## Minimum optical phonon frequency, bulk modulus and estimated Vickers hardness in a set of crystals of four elements

Calculations with PET-MAD-S 1.6 in UPET provide the minimum optical phonon frequency, bulk modulus and estimated Vickers hardness of 6 crystals of four elements, which are given in the table below.

| crystal | structure | min. optical phonon at Γ (cm⁻¹) | bulk modulus (GPa) | estimated Vickers hardness (GPa) |
|---|---|---|---|---|
| GaIn5SbAs5 | P3m1 | 27.41 | 54.15 | 4 |
| GaIn3Sb3As | Pmm2 | 40.36 | 46.71 | 4 |
| AlGa2As2P | Imm2 | 78.85 | 68.72 | 6 |
| AlGaIn2Sb4 | R3m | 30.68 | 45.08 | 3 |
| AlIn3SbP3 | Amm2 | 45.74 | 60.60 | 4 |
| Ga2InAsP2 | Imm2 | 66.41 | 68.81 | 6 |

Ga2InAsP2 shows the highest bulk modulus in the table (68.81 GPa), while the lowest belongs to AlGaIn2Sb4 (45.08 GPa). On the whole, the crystals with the higher estimated Vickers hardness are also those with the higher bulk modulus. Of the crystals in the table, 3 contain phosphorus. Their mean bulk modulus is 66.04 GPa, and that of the others 48.65 GPa.